The table below lists the volume per atom and density of 7 crystals that contain hydrogen, calculated with PBE in VASP 6.6.1. The mean atomic mass listed in the table is not a calculated result. It follows directly from the chemical formula.

| crystal | mean atomic mass (u) | volume per atom (Å³) | density (g/cm³) |
|---|---|---|---|
| Sn2H3Br (I-4m2) | 53.39 | 17.2 | 5.2 |
| Na4HF3 (Pm-3m) | 18.75 | 13.2 | 2.4 |
| HfH3F (P4mm) | 40.10 | 8.5 | 7.9 |
| MgWH5 (P4/mmm) | 30.46 | 7.6 | 6.6 |
| Ca2H3 (P-3m1) | 16.64 | 14.5 | 1.9 |
| LiRe2H3 (P6/mmm) | 63.73 | 8.9 | 11.9 |
| Sc3H (Cu3Au type) | 33.97 | 20.5 | 2.8 |

A higher density generally goes together with a higher mean atomic mass in this table. Comparing HfH3F with Sn2H3Br gives a counterexample. The density is higher for HfH3F (7.9 g/cm³ against 5.2 g/cm³), while the mean atomic mass is lower (40.10 u against 53.39 u). Although the atoms of Sn2H3Br are heavier, it is the less dense of the two because they occupy more room: the volume per atom is 17.2 Å³ for Sn2H3Br against 8.5 Å³ for HfH3F. The density ranges from 1.9 g/cm³ for Ca2H3 to 11.9 g/cm³ for LiRe2H3.